Computed maximum zone-centre phonon frequency without LO shift and density for a set of crystals that contain iridium

For 7 crystals that contain iridium, the maximum zone-centre phonon frequency without LO shift and density were calculated with AM05. The program used was VASP. The table below shows the results.

```
crystal    structure  max. phonon at Γ, no LO shift (cm⁻¹)  density (g/cm³)
Ir3Pb     Cu3Au type                                172.94            20.52
GaIr3     Cu3Au type                                199.25            19.14
In2Ir         P4/mmm                                202.63            11.70
InIr3     Cu3Au type                                207.37            18.91
AlIr3     Cu3Au type                                275.31            18.05
AlIr       CsCl type                                300.00            13.67
TiAlCuIr       F-43m                                309.34            10.00
```

The maximum zone-centre phonon frequency without LO shift and the density tend to move in opposite directions: a higher maximum zone-centre phonon frequency without LO shift usually goes with a lower density. The tendency does not hold for AlIr3 and In2Ir. For AlIr3, the maximum zone-centre phonon frequency without LO shift is 275.31 cm⁻¹ and the density is 18.05 g/cm³. For In2Ir, they are 202.63 cm⁻¹ and 11.70 g/cm³. So AlIr3 has the higher maximum zone-centre phonon frequency without LO shift but the higher density.

Among these crystals, the maximum zone-centre phonon frequency without LO shift ranges from 172.94 cm⁻¹ for Ir3Pb to 309.34 cm⁻¹ for TiAlCuIr. The series AlIr3 275.31 cm⁻¹, GaIr3 199.25 cm⁻¹, InIr3 207.37 cm⁻¹ differs in one element only, which moves down a group of the periodic table. Along the series the maximum zone-centre phonon frequency without LO shift goes up at some steps and down at others.